### Work function and density of states near the Fermi level across films with (110) faces

The table covers 12 films with (110) faces. Each row gives the work function and density of states near the Fermi level as calculated with PBEsol in GPAW.

```
crystal            crystal structure                     film  work function (eV)  DOS within 0.2 eV of the Fermi level (states/eV per atom)
In2PbTe3(110)                      –  13 Å, Pb at the surface                 4.1                                                       0.34
Al3Ga5Au5Sn2(110)                  –  11 Å, Sn at the surface                 4.4                                                       0.36
Pt5Si4Ge(110)                      –   8 Å, Ge at the surface                 4.7                                                       0.46
Lu3Sn2Se5(110)                     –  10 Å, Sn at the surface                 3.6                                                       0.48
YAl(110)                   CsCl type                   12.6 Å                 3.5                                                       0.52
NiRuGe2(110)                  P4/mmm                    8.5 Å                 4.7                                                       0.65
Lu3Sc2Se5(110)                     –  10 Å, Sc at the surface                 3.1                                                       0.71
Ti3Co2NiSi3(110)                Amm2                    3.5 Å                 3.8                                                       0.76
ScTiFe2Sb2(110)                    –   8 Å, Sc at the surface                 3.7                                                       1.04
MnFeNi2(110)                    Pmmm                    8.1 Å                 4.9                                                       1.26
Y2Nb2AuPd(110)                     –   9 Å, Au at the surface                 3.4                                                       1.27
FeRh2(110)                         –   8 Å, Fe at the surface                 4.2                                                       1.28
```

The extremes of the work function are MnFeNi2(110) at 4.9 eV and Lu3Sc2Se5(110) at 3.1 eV. For this set, knowing the work function tells you little about the density of states near the Fermi level.